# Calculated mean nearest-neighbour distance and maximum zone-centre phonon frequency without LO shift of crystals of two elements

For 17 crystals of two elements, the mean nearest-neighbour distance and maximum zone-centre phonon frequency without LO shift were computed with PET-OMat-S in UPET 0.3.1, and the results appear in the table.

| crystal | mean nearest-neighbour distance (Å) | max. phonon at Γ, no LO shift (cm⁻¹) |
|---|---|---|
| SiO2 (P3_121) | 1.626 | 1133.7 |
| NiB (NiAs type) | 1.918 | 1106.2 |
| BAs (zinc blende) | 2.086 | 686.3 |
| Pt7Si4 (Imm2) | 2.447 | 392.3 |
| Si11Sn (C222) | 2.490 | 347.8 |
| Al3Cu2 (P-3m1) | 2.471 | 343.6 |
| Co2Cu (P4/mmm) | 2.378 | 327.8 |
| LuFe2 (cubic Laves) | 2.666 | 272.4 |
| Ge3Sn (P-3m1) | 2.542 | 260.3 |
| Nb5As6 (P6_3/mcm) | 2.621 | 258.0 |
| TiSb (NiAs type) | 2.823 | 236.9 |
| CoRh (P2/m) | 2.554 | 232.0 |
| WMo3 (Fm-3m) | 2.743 | 222.5 |
| CeMg (CsCl type) | 3.313 | 216.6 |
| Ca3In (Fm-3m) | 3.492 | 178.3 |
| YAu2 (I4/mmm) | 3.005 | 158.4 |
| La2Sn (P6_3/mmc) | 3.335 | 131.8 |

The maximum zone-centre phonon frequency without LO shift ranged from 131.8 cm⁻¹ for La2Sn to 1133.7 cm⁻¹ for SiO2. Broadly, the crystals with the higher maximum zone-centre phonon frequencies without LO shift were those with the smaller mean nearest-neighbour distances. The tendency did not hold for Si11Sn and Co2Cu. Although Si11Sn had the higher maximum zone-centre phonon frequency without LO shift, 347.8 cm⁻¹ against 327.8 cm⁻¹, its mean nearest-neighbour distance was larger (2.490 Å against 2.378 Å).